# Films with (001) faces: density of states near the Fermi level and net spin moment per atom

What follows is a table of 9 films with (001) faces. The density of states near the Fermi level and net spin moment per atom given for each were calculated in SIESTA with LDA. The crystal structures had been relaxed beforehand with another method, PBEsol.

| crystal | crystal structure | film | DOS within 0.2 eV of the Fermi level (states/eV per atom) | net moment per atom (μB) |
|---|---|---|---|---|
| AlCoRu(001) | Cmcm | 6.4 Å | 1.56 | 0.53 |
| Co2Ni3(001) | Immm | 12.2 Å | 1.30 | 1.05 |
| CoRu3(001) | C2/m | 13.7 Å | 1.35 | 0.12 |
| V4GaS8(001) | F-43m | 4.8 Å | 0.48 | 0.21 |
| NiCu(001) | C2/m | 15.4 Å | 1.15 | 0.09 |
| FeB(001) | Pnma | 5.9 Å | 0.63 | 0.86 |
| Fe2Si(001) | I4/mmm | 13.2 Å | 0.98 | 0.94 |
| CoRh(001) | P2/m | 6.3 Å | 1.60 | 1.02 |
| FeCo(001) | Imma | 4.0 Å | 0.82 | 2.21 |

Between the density of states near the Fermi level and the net spin moment per atom no clear relation can be seen in this table. If we separate the 3 crystals that contain iron from the rest, the mean net spin moment per atom is 1.34 μB in the first group and 0.50 μB in the second. The net spin moment per atom spans a range from 0.09 μB for NiCu(001) up to 2.21 μB for FeCo(001).